The following table contains calculated values of the transverse speed of sound, elastic constant C11, mean nearest-neighbour distance and minimum optical phonon frequency for 14 crystals that contain germanium. The calculations were performed in UPET with PET-OMAD-S.

```
crystal             transverse speed of sound (km/s)  C11 (GPa)  mean nearest-neighbour distance (Å)  min. optical phonon at Γ (cm⁻¹)
Si7Ge (P-4m2)                                    4.2        158                               2.3587                             96.5
Ca3GeN (Pm-3m)                                   3.7        120                               2.5733                            116.4
ZrSiGeC (P3m1)                                   2.9        180                               2.0978                            126.4
GeSn4C3 (P-4m2)                                  2.7        162                               2.2523                             65.1
Nb3V3GaGe (R3)                                   2.7        229                               2.5180                            112.7
Si3Ge5Sn2 (R3m)                                  2.5        108                               2.4413                             33.0
Ge5Sn (I-4m2)                                    2.4        104                               2.5002                             53.0
Si4Ge5Pb (I-4m2)                                 2.2        118                               2.4386                             22.8
Ga13Ge2 (R-3m)                                   1.9         88                               2.4278                             33.6
ZnCu2GeTe4 (I-42m)                               1.9         73                               2.5641                             51.0
Ge2Pb (P-3m1)                                    1.7         75                               2.5386                             25.3
Ge2SnPb (P3m1)                                   1.7         71                               2.6786                             22.8
Ge2SnPb2C (I-4m2)                                1.7         83                               2.5064                             33.3
Ge4PbTe2Se3 (R3m)                                1.3         84                               2.8115                             28.2
```

The highest transverse speed of sound in the table belongs to Si7Ge (4.2 km/s). The lowest belongs to Ge4PbTe2Se3 (1.3 km/s). As a rule, though not without exceptions, the crystals with the higher elastic constant C11 are also those with the higher transverse speed of sound. This does not hold for Nb3V3GaGe and Si7Ge. The elastic constant C11 is 229 GPa for Nb3V3GaGe and 158 GPa for Si7Ge, whereas the transverse speed of sound is 2.7 km/s for Nb3V3GaGe and 4.2 km/s for Si7Ge, so that the transverse speed of sound of Nb3V3GaGe is lower.